### Band gaps of crystals that contain zirconium

The table below lists the band gaps of 9 crystals that contain zirconium, as calculated with B3LYP in Quantum ESPRESSO 7.5. The crystal structures had been relaxed with PBEsol before these calculations. It should be noted that the mean atomic mass is taken from the formula rather than from the calculations.

```
crystal,structure,mean atomic mass (u),band gap (eV)
ZrTiSi2O8,Pm,27,6.293
Ba2ZrTiO6,Fm-3m,51,4.235
BaZrO3,I4/mcm,55,5.215
BaSrZrTiO6,Pmm2,46,4.224
BaSrZr2O6,Pmm2,50,5.218
Zr2SN2,P-3m1,49,1.917
ZrHfSi2O8,Pm,38,6.588
ZrO2,P4_2/nmc,41,5.993
ZrO2,rutile,41,5.544
```

In this set, the band gap is largest for ZrHfSi2O8 and smallest for Zr2SN2, with values of 6.588 eV and 1.917 eV. As a rule, the crystals with the larger band gap are those with the lower mean atomic mass. An exception is found in BaZrO3 and Zr2SN2: BaZrO3 has the larger band gap of the two (5.215 eV against 1.917 eV), yet its mean atomic mass is higher than that of Zr2SN2 (55 u against 49 u). The tendency is also not followed by BaSrZr2O6 and BaSrZrTiO6. For BaSrZr2O6, the band gap (5.218 eV) is larger than for BaSrZrTiO6 (4.224 eV), but the mean atomic mass (50 u) is higher than for BaSrZrTiO6 (46 u).